Calculated minimum direct gap and lattice parameter a of crystals of space group P3m1 that contain antimony

This table collects calculated minimum direct gap and lattice parameter a for 6 crystals of space group P3m1 that contain antimony, obtained with PBEsol+D3(BJ) as implemented in GPAW. Unlike the other columns, the mean atomic mass follows from the formula alone and was not calculated.

```
crystal   minimum direct gap (eV)   a (Å)  mean atomic mass (u)
Ba2SbI                        1.3  4.9739                 130.8
Ca2SbI                        1.8  4.5705                  82.2
Al2GaSb3                      0.7  4.2986                  81.5
AlGa2Sb3                      0.5  4.2880                  88.6
AlGaSbAs                      0.4  4.1189                  73.3
GaBSbP                        0.9  3.7159                  58.3
```

For lattice parameter a, the extremes are Ba2SbI with 4.9739 Å and GaBSbP with 3.7159 Å. There is a tendency for the lattice parameter a to be larger where the mean atomic mass is higher. For AlGa2Sb3 and Ca2SbI, the tendency is reversed. Although AlGa2Sb3 has the higher mean atomic mass (88.6 u against 82.2 u), its lattice parameter a of 4.2880 Å is smaller than that of Ca2SbI, 4.5705 Å.